Table of minimum direct gaps, crystals that contain tungsten

Calculations with optB88-vdW in VASP gave minimum direct gaps for 12 crystals that contain tungsten. The results are listed below. The structures used here come from a relaxation with rVV10. That step came first. The mean atomic mass follows directly from the formula. It was not calculated.

```json
[
  {"crystal": "WMoO6 (Pm)", "mean atomic mass (u)": 47, "minimum direct gap (eV)": 2.4},
  {"crystal": "WMo3O12 (Pm)", "mean atomic mass (u)": 41, "minimum direct gap (eV)": 2.3},
  {"crystal": "WMoO6 (P2_1/m)", "mean atomic mass (u)": 47, "minimum direct gap (eV)": 2.2},
  {"crystal": "WMo3S8 (P-6m2)", "mean atomic mass (u)": 61, "minimum direct gap (eV)": 1.4},
  {"crystal": "WMoS4 (P-3m1)", "mean atomic mass (u)": 68, "minimum direct gap (eV)": 1.4},
  {"crystal": "W3MoTeSe7 (Cm)", "mean atomic mass (u)": 111, "minimum direct gap (eV)": 1.2},
  {"crystal": "WMoSe4 (P-3m1)", "mean atomic mass (u)": 99, "minimum direct gap (eV)": 1.2},
  {"crystal": "W3MoSe2S6 (P3m1)", "mean atomic mass (u)": 83, "minimum direct gap (eV)": 0.9},
  {"crystal": "WMo3Te6Se2 (P3m1)", "mean atomic mass (u)": 116, "minimum direct gap (eV)": 0.9},
  {"crystal": "WMoTe4 (Pmmn)", "mean atomic mass (u)": 132, "minimum direct gap (eV)": 0.9},
  {"crystal": "WMoTe4 (P-3m1)", "mean atomic mass (u)": 132, "minimum direct gap (eV)": 0.8},
  {"crystal": "WMo3Te3Se5 (P3m1)", "mean atomic mass (u)": 104, "minimum direct gap (eV)": 0.2}
]
```

A higher mean atomic mass mostly goes with a smaller minimum direct gap. Compare WMoTe4 (Pmmn) and WMo3Te3Se5. For WMoTe4 (Pmmn), the mean atomic mass is 132 u, for WMo3Te3Se5 it is 104 u. So the mean atomic mass of WMoTe4 (Pmmn) is higher. But the minimum direct gap of WMoTe4 (Pmmn), 0.9 eV, is larger than that of WMo3Te3Se5, 0.2 eV. The series WMoS4 1.4 eV, WMoSe4 1.2 eV, WMoTe4 (P-3m1) 0.8 eV replaces one element by the next one down its group. The minimum direct gap decreases at each step. The crystals that contain oxygen number 3. Their minimum direct gap is 2.3 eV on average, against 1.0 eV for the others. WMoO6 (Pm) has the largest minimum direct gap in the table, 2.4 eV. The smallest minimum direct gap belongs to WMo3Te3Se5, with 0.2 eV.